Using VASP 6.6.1, we computed the density, lattice parameter a and net spin moment per atom of 7 crystals of the Cu3Au type at the SCAN level. The results are listed in the table.

```
crystal,density (g/cm³),a (Å),net moment per atom (μB)
VPd3,10.7,3.8556,0.321
FePt3,18.8,3.8430,1.160
FePd3,11.0,3.8428,1.124
Fe3Ge,8.2,3.6430,1.927
Ni3Pt,13.3,3.5924,0.702
MnNi3,8.7,3.5309,1.382
FeNi3,9.0,3.4975,1.325
```

The density and the net spin moment per atom are inversely correlated: where the density is higher, the net spin moment per atom is usually smaller. For FePt3 and VPd3 the trend is reversed: FePt3 has the higher density of the two (18.8 g/cm³ against 10.7 g/cm³), while its net spin moment per atom is larger (1.160 μB against 0.321 μB). The largest net spin moment per atom in the table belongs to Fe3Ge (1.927 μB) and the smallest net spin moment per atom to VPd3 (0.321 μB). Separating the 4 crystals that contain iron from the rest gives mean values of the net spin moment per atom of 1.384 μB and 0.802 μB, respectively. The net spin moment per atom shows no monotonic trend along FeNi3 1.325 μB, FePd3 1.124 μB, FePt3 1.160 μB, although only one element changes, descending through its group.